Calculations with PET-OMat-S, carried out in UPET 0.3.1, provided the elastic constant C11, Debye temperature and Young's modulus of the 15 crystals that contain hydrogen given in the table.

| crystal | structure | C11 (GPa) | elastic Debye temperature (K) | Young's modulus (GPa) |
|---|---|---|---|---|
| LiIn2H6 | P321 | 36.84 | 230.46 | 25 |
| SrAuH3 | cubic perovskite | 107.20 | 252.96 | 64 |
| TiH2 | I4/mmm | 207.61 | 273.87 | 27 |
| ZrH2 | I4/mmm | 217.83 | 332.46 | 68 |
| K2FeAuH6 | P4/mmm | 104.81 | 337.29 | 62 |
| ThFe2H2 | P6/mmm | 169.29 | 343.14 | 139 |
| BaLiTiH6 | F-43m | 45.65 | 343.41 | 42 |
| LaNdH6 | R-3m | 160.77 | 353.77 | 82 |
| LaHS | P4/nmm | 157.26 | 360.65 | 109 |
| K2FeAgH6 | P4/mmm | 89.89 | 393.03 | 61 |
| Sr4Al3GaSi4H4 | P3m1 | 136.77 | 433.62 | 99 |
| NiH | rock salt | 273.80 | 499.16 | 162 |
| NbH2 | fluorite | 272.63 | 561.67 | 198 |
| ScH2 | fluorite | 132.48 | 650.47 | 123 |
| LiH | rock salt | 82.81 | 1135.24 | 89 |

The Young's moduli and Debye temperatures in the table are broadly correlated: crystals with a higher Young's modulus mostly show a higher Debye temperature. Counter to this tendency, the Debye temperature of ThFe2H2 (343.14 K) is lower than that of K2FeAgH6 (393.03 K), even though the Young's modulus of ThFe2H2 is higher (139 GPa vs 61 GPa). The tendency is also not followed by SrAuH3 and BaLiTiH6. A higher Young's modulus is computed for SrAuH3 (64 GPa) than for BaLiTiH6 (42 GPa), whereas the Debye temperature of SrAuH3, 252.96 K, is lower than that of BaLiTiH6, 343.41 K. With 198 GPa, NbH2 has the highest Young's modulus of all crystals in the table, whereas the Young's modulus of LiIn2H6 is lowest, at 25 GPa. When the crystals are divided according to whether they contain lithium, the mean Young's modulus is 52 GPa for the 3 that do and 100 GPa for those that do not.